Calculations with PBE, carried out in VASP 6.6.1, gave the density of states near the Fermi level and change in volume per atom of 8 point defects in crystals that contain silicon shown in the table.

| crystal | crystal structure | defect | DOS within 0.4 eV of the Fermi level (states/eV per atom) | change in volume (%) |
|---|---|---|---|---|
| Si3C | P-4m2 | 8.33% Al | 0.20 | 0.347 |
| PtSi | Pnma | Ga-doped, cell of 32 atoms | 0.28 | 0.769 |
| PdPt3Si4 | Pm | Ag-doped, cell of 32 atoms | 0.29 | 0.851 |
| ZrHf2TiSi4 | Pm | Bi-doped, cell of 32 atoms | 0.36 | 2.877 |
| Hf5Si3 | P6_3/mcm | 5% Nb | 0.54 | -0.555 |
| ZrHfCo4Si4 | Cmmm | 8.33% Ge | 0.59 | 0.699 |
| Ti2NiPtSi4 | Pm | 12.5% Bi | 0.64 | 7.015 |
| Ta3WSi2 | C2 | 8.33% As | 0.64 | 0.369 |

Within this table, the change in volume per atom could not be predicted from the density of states near the Fermi level.